## Volume per atom, density and formation energy of crystals of space group P3m1

Below are the volume per atom, density and formation energy of 11 crystals of space group P3m1, all calculated in SIESTA 5.4.2 at the LDA level.

```
crystal      volume per atom (Å³)  density (g/cm³)  formation energy (eV/atom)
HfTi2W3N6                    9.88            12.74                       -1.50
TaPt3Se7S                   20.18             9.26                       -0.47
Ta3NbBr4N4                  16.46             8.50                       -0.93
Ga2Au2TeSe3                 25.75             7.24                        0.04
ZrW2S6                      17.77             6.76                       -1.28
GeSn8C7                     17.13             6.70                        0.83
Al2CuGeTe5                  24.09             6.34                       -0.21
AlGe2SbTe5                  27.38             6.28                       -0.18
ScGe2SbTe5                  28.02             6.26                       -0.42
Ga2TeSe                     26.47             5.43                       -0.41
SiGe5Sn2                    25.09             5.20                        0.07
```

Crystals with a larger volume per atom mostly have a lower density. AlGe2SbTe5 goes against this: its volume per atom is larger than that of SiGe5Sn2 (27.38 Å³ against 25.09 Å³), yet its density is higher (6.28 g/cm³ against 5.20 g/cm³). Mean atomic mass is 103.56 u for AlGe2SbTe5 and 78.58 u for SiGe5Sn2. This difference is why AlGe2SbTe5 is denser even with the larger volume per atom. TaPt3Se7S and GeSn8C7 form one more exception, as TaPt3Se7S has the larger volume per atom of the two (20.18 Å³ and 17.13 Å³) but a higher density (9.26 g/cm³ and 6.70 g/cm³). TaPt3Se7S is denser than GeSn8C7 despite its larger volume per atom, because its atoms are heavier on average (112.59 u against 69.15 u).

Densities from LDA are usually slightly too high, since its volumes are slightly smaller than measured. Whether every crystal here can be made is not shown by such calculations, and some exist only on paper.